## Band gap and volume per atom in crystals of space group Pa-3, computed values

For 7 crystals of space group Pa-3, band gap and volume per atom were computed using AM05 in VASP, and the results are collected below. The mean atomic mass is not a calculated result. It follows directly from the formula. Band gaps calculated with AM05 are usually smaller than measured ones.

```
crystal	mean atomic mass (u)	band gap (eV)	volume per atom (Å³)
ReTe2	147.1	0.0	22.522
MoTe2	117.0	0.0	24.505
NbTe2	116.0	0.0	26.068
SnTe2O6	52.2	3.4	17.439
SnSe2O6	41.4	2.8	15.935
GeN2	33.5	2.3	8.673
SnS2O6	31.0	2.1	14.491
```

Broadly, where the volume per atom is larger, the mean atomic mass is higher too. NbTe2 and ReTe2 go against this: NbTe2 has the larger volume per atom (26.068 Å³ against 22.522 Å³), yet its mean atomic mass is lower, 116.0 u against 147.1 u.